The table below lists the work function, surface energy and net spin moment per atom of 8 films that contain nickel, all calculated with PBE in VASP 6.6.1.

```
crystal,crystal structure,film,work function (eV),surface energy (J/m²),net moment per atom (μB)
Fe4Ni(010),Fmmm,6.0 Å,4.8,2.253,2.29
Fe3CoNiPt(010),Amm2,7.4 Å,4.6,2.229,1.87
Fe2Ni(10-10),P-3m1,7.0 Å,4.7,2.029,1.94
FeNi3(100),Pmmn,8.1 Å,5.0,1.980,1.19
Ni2H(11-20),R-3m,3.8 Å,4.3,1.944,0.36
FeNi(100),C2/m,12.4 Å,4.8,1.933,1.67
MgNiO2(11-20),R-3m,7.5 Å,4.0,1.858,0.42
Ni3Pt(111),Cu3Au type,10.6 Å,5.2,1.749,0.64
```

Fe4Ni(010) has the highest surface energy in the table at 2.253 J/m², while Ni3Pt(111) has the lowest at 1.749 J/m². Crystals with a larger net spin moment per atom tend to have a higher surface energy as well, though the trend is not strict. The trend breaks for Ni3Pt(111) relative to Ni2H(11-20), where a larger net spin moment per atom (0.64 μB rather than 0.36 μB) comes with a surface energy that is lower, namely 1.749 J/m² rather than 1.944 J/m². The mean surface energy is 2.085 J/m² over the 5 crystals that contain iron and 1.850 J/m² over the others.